## The change in volume per atom and distance to the site's neighbours of point defects in crystals that contain tantalum

The table brings together 15 point defects in crystals that contain tantalum and their change in volume per atom and distance to the site's neighbours, every figure the result of a calculation with MACE-MPA-0, run in MACE.

```
crystal,crystal structure,defect,change in volume (%),mean distance to neighbours (Å)
TaNb2BiO10,Amm2,"Mo-doped, cell of 28 atoms",1.635,1.869
Ta2O5,Pmmn,10% N,1.033,1.897
ScTaO4,P2/c,12.5% Ir,-0.017,1.995
ZrTiTaN3,P3m1,"W-doped, cell of 24 atoms",-0.141,2.231
Ta4NbC4,I4/m,"B-doped, cell of 36 atoms",0.598,2.236
TaNbC2,P-3m1,25% Sb,2.377,2.245
ZrTa3C4,C2/m,8.33% W,-0.364,2.247
TaIrSi,Pnma,"Fe-doped, cell of 24 atoms",-1.191,2.340
Hf2Ta3C5,I4/mmm,4% O,0.261,2.343
LaMg2TaO6,R-3,"Sr-doped, cell of 40 atoms",0.232,2.483
Ta2Ni3,P4/nmm,"Nb-doped, cell of 40 atoms",0.061,2.622
TaNbRu2,P4/mmm,"Zr-doped, cell of 32 atoms",0.364,2.745
TiTa2NbAl12,Pmmm,"Sc-doped, cell of 32 atoms",1.111,2.837
TiTa5C6,Cmmm,16.7% Ge,27.558,2.886
Ta,bcc,"Au-doped, cell of 32 atoms",-0.383,2.892
```

The distance to the site's neighbours and the change in volume per atom show no clear relation to each other here. TiTa5C6 with 16.7% Ge has the largest change in volume per atom in the table, 27.558 %, and Fe-doped TaIrSi the smallest change in volume per atom, −1.191 %.